Band gaps calculated for crystals that contain oxygen

Calculations with AM05 in Quantum ESPRESSO give the band gaps of the 15 crystals that contain oxygen listed in the table below. The structures used here are not relaxed with the present method but had been relaxed earlier with PBE. Unlike the other columns, the mean atomic mass is not calculated but follows from the formula alone.

| crystal | structure | mean atomic mass (u) | band gap (eV) |
|---|---|---|---|
| Hf3N2O3 | Cmcm | 76 | 3.30 |
| Ba2HfO4 | I4/mmm | 74 | 3.47 |
| TiNbPb2O6 | P4/mmm | 65 | 0.00 |
| SrHfO3 | Cmcm | 63 | 3.98 |
| WO3 | P4/ncc | 58 | 0.73 |
| Sr3HfRuO7 | I4mm | 55 | 0.00 |
| LaTiSO2 | P4/mmm | 50 | 0.00 |
| LuYAl2O6 | P-3m1 | 41 | 3.55 |
| ZrO2 | P4_2/mnm | 41 | 3.50 |
| ZrO2 | P2_1/c | 41 | 3.58 |
| Ca3VBiO7 | I4mm | 41 | 0.00 |
| Ca2ZnCdO4 | P4/mmm | 40 | 0.00 |
| CoNiO2 | Pmmm | 37 | 0.00 |
| ZrTi3O8 | P1 | 30 | 2.61 |
| LiVNiO4 | Cmcm | 26 | 0.59 |

In band gap, Ba2HfO4 and ZrO2 (P4_2/mnm) are almost alike, at 3.47 eV and 3.50 eV. In mean atomic mass they are not: Ba2HfO4 has 74 u, ZrO2 (P4_2/mnm) has 41 u. One looks in vain here for a clear link between the band gap and the mean atomic mass. Averaged over the 3 crystals that contain zirconium, the band gap comes to 3.23 eV, compared with 1.30 eV for the rest.